# Computed mean nearest-neighbour distance and isotopically pure lattice thermal conductivity at 300 K for crystals of space group P-4m2

The following table gives the mean nearest-neighbour distance and isotopically pure lattice thermal conductivity at 300 K of 11 crystals of space group P-4m2, as calculated with PET-OMAD-S+D3(BJ) in UPET. Unlike the other columns, the mean atomic mass was derived from the formula of each crystal rather than calculated.

\begin{tabular}{lrrr}
\hline
crystal & mean nearest-neighbour distance (Å) & mean atomic mass (u) & lattice thermal conductivity at 300 K, single isotopes (W/(m K)) \\
\hline
B2SbAs & 2.12 & 54.58 & 213.55 \\
Be2TeSe & 2.27 & 56.15 & 102.76 \\
Al5GaP6 & 2.35 & 32.54 & 41.45 \\
Al5GaAs6 & 2.43 & 54.51 & 34.98 \\
AlInP2 & 2.40 & 50.94 & 32.36 \\
Al2SbP & 2.44 & 51.67 & 31.54 \\
GaAlSb2 & 2.62 & 85.06 & 31.36 \\
Al5GaSb6 & 2.63 & 77.93 & 29.97 \\
Ga2SbP & 2.43 & 73.05 & 23.41 \\
InAlSb2 & 2.68 & 96.33 & 11.44 \\
MgCdTe2 & 2.76 & 97.98 & 3.91 \\
\hline
\end{tabular}

Crystals with a higher isotopically pure lattice thermal conductivity at 300 K generally had a smaller mean nearest-neighbour distance. An exception to this tendency was GaAlSb2: its isotopically pure lattice thermal conductivity at 300 K was higher than that of Ga2SbP (31.36 W/(m K) against 23.41 W/(m K)), yet its mean nearest-neighbour distance was larger (2.62 Å against 2.43 Å). The highest isotopically pure lattice thermal conductivity at 300 K in the table was found for B2SbAs (213.55 W/(m K)), the lowest for MgCdTe2 (3.91 W/(m K)).